### Crystals of the CsCl type that contain platinum: density of states near the Fermi level and lattice parameter a

Here is a table of 10 crystals of the CsCl type that contain platinum with their density of states near the Fermi level and lattice parameter a, all calculated with r2SCAN in GPAW.

| crystal | DOS within 0.2 eV of the Fermi level (states/eV per atom) | a (Å) |
|---|---|---|
| LiPt | 0.33 | 2.9400 |
| NiPt | 1.47 | 2.9620 |
| FePt | 1.10 | 3.0585 |
| AlPt | 0.31 | 3.0726 |
| PtRu | 1.33 | 3.0940 |
| GaPt | 0.35 | 3.0978 |
| MgPt | 0.46 | 3.1436 |
| AgPt | 1.09 | 3.1963 |
| NbPt | 1.46 | 3.2349 |
| ZrPt | 0.97 | 3.3419 |

Comparing the lattice parameter a with the density of states near the Fermi level across the table, no obvious trend shows up. The lattice parameter a is almost identical for FePt (3.0585 Å) and AlPt (3.0726 Å), while the density of states near the Fermi level is quite different: 1.10 states/eV per atom against 0.31 states/eV per atom. At the top end of the density of states near the Fermi level column sits NiPt with 1.47 states/eV per atom. At the bottom end sits AlPt with 0.31 states/eV per atom.